For 8 crystals of space group P4/mmm, we calculated the transverse speed of sound and density of states near the Fermi level with PBEsol, using VASP. The results are collected in the table.

<table>
<tr><th>crystal</th><th>transverse speed of sound (km/s)</th><th>DOS within 0.2 eV of the Fermi level (states/eV per atom)</th></tr>
<tr><td>NiCu2Hg</td><td>2.19</td><td>0.3</td></tr>
<tr><td>AlCu2Mo3</td><td>2.55</td><td>0.6</td></tr>
<tr><td>CoPt</td><td>2.78</td><td>1.1</td></tr>
<tr><td>YTi2S4I</td><td>2.88</td><td>0.5</td></tr>
<tr><td>AgRu3</td><td>3.11</td><td>1.3</td></tr>
<tr><td>AlGaRu2</td><td>3.46</td><td>0.8</td></tr>
<tr><td>V2CrFe</td><td>3.60</td><td>0.6</td></tr>
<tr><td>BaNaNb2O6</td><td>4.31</td><td>0.2</td></tr>
</table>

With 4.31 km/s, the transverse speed of sound of BaNaNb2O6 is the highest in this table. The transverse speed of sound of NiCu2Hg, 2.19 km/s, is the lowest. No clear connection between the transverse speed of sound and the density of states near the Fermi level can be seen in this table.